## Computed Poisson's ratio, formation energy and shear modulus of crystals of space group P6_3/m

The table lists the Poisson's ratio, formation energy and shear modulus of 7 crystals of space group P6_3/m, calculated with PET-MAD-S 1.6 in UPET 0.3.1.

| crystal | Poisson's ratio | formation energy (eV/atom) | shear modulus (GPa) |
|---|---|---|---|
| Ti3S4 | 0.2152 | -1.70 | 50 |
| Si3N4 | 0.2792 | -1.30 | 123 |
| BaMo3Te3 | 0.2629 | -0.74 | 25 |
| Ti4Al3 | 0.2440 | -0.34 | 61 |
| Hf3Ru2 | 0.3981 | -0.26 | 31 |
| Ge3N4 | 0.3137 | -0.19 | 81 |
| Si3As3N | 0.2888 | -0.06 | 38 |

Formation energy and Poisson's ratio mostly rise together: a higher formation energy usually means a higher Poisson's ratio. Counterexample: Ti4Al3 and Si3N4. Formation energy: -0.34 eV/atom and -1.30 eV/atom. Poisson's ratio: 0.2440 and 0.2792. So Ti4Al3 has the higher formation energy and yet the lower Poisson's ratio. Hf3Ru2 has the highest Poisson's ratio in the table, 0.3981, and Ti3S4 the lowest, 0.2152.